### Table of crystals that contain antimony with heat capacity at 300 K, linear thermal expansion coefficient at 300 K and shear modulus

This table covers 12 crystals that contain antimony. It shows the heat capacity at 300 K, linear thermal expansion coefficient at 300 K and shear modulus of each. The values were computed with PET-OMAD-S, using UPET 0.3.1.

```
crystal         structure  isobaric heat capacity at 300 K (J/(K·mol of atoms))  linear thermal expansion at 300 K (×10⁻⁶/K)  shear modulus (GPa)
Al4SbAs3            P-43m                                                  22.4                                            3                   34
B6Sb5As                Cm                                                  18.7                                            4                   72
AlIn3Sb4            I-42m                                                  23.9                                            6                   22
LuYPt2Sb2           P-4m2                                                  24.4                                            8                   53
NbFeSb       half-Heusler                                                  23.4                                            9                   71
Y2SbP              P4/mmm                                                  24.0                                           10                   44
Sc4NiPd3Sb4         P-43m                                                  24.0                                           10                   49
NiSbS               P2_13                                                  23.5                                           11                   58
LuYNi2Sb2           P-4m2                                                  24.3                                           12                   55
Y4Sb3P              Pm-3m                                                  24.6                                           15                   39
Mg2NiAgSb2          P-4m2                                                  24.2                                           16                   35
YAgSb2             P4/nmm                                                  25.0                                           17                   35
```

The linear thermal expansion coefficient at 300 K mostly grows with the heat capacity at 300 K. A few crystals may break this pattern. An exception: LuYPt2Sb2 has a heat capacity at 300 K of 24.4 J/(K·mol of atoms), above the 23.5 J/(K·mol of atoms) of NiSbS. Its linear thermal expansion coefficient at 300 K, 8 ×10⁻⁶/K, is smaller than the 11 ×10⁻⁶/K of NiSbS. Compare also AlIn3Sb4 with NbFeSb. The heat capacity at 300 K is higher for AlIn3Sb4, at 23.9 J/(K·mol of atoms) against 23.4 J/(K·mol of atoms). The linear thermal expansion coefficient at 300 K does not follow. For AlIn3Sb4 it is 6 ×10⁻⁶/K, and for NbFeSb it is 9 ×10⁻⁶/K, so it is smaller for AlIn3Sb4. Of all crystals here, YAgSb2 has the highest heat capacity at 300 K. Its value is 25.0 J/(K·mol of atoms). The lowest heat capacity at 300 K is that of B6Sb5As, at 18.7 J/(K·mol of atoms).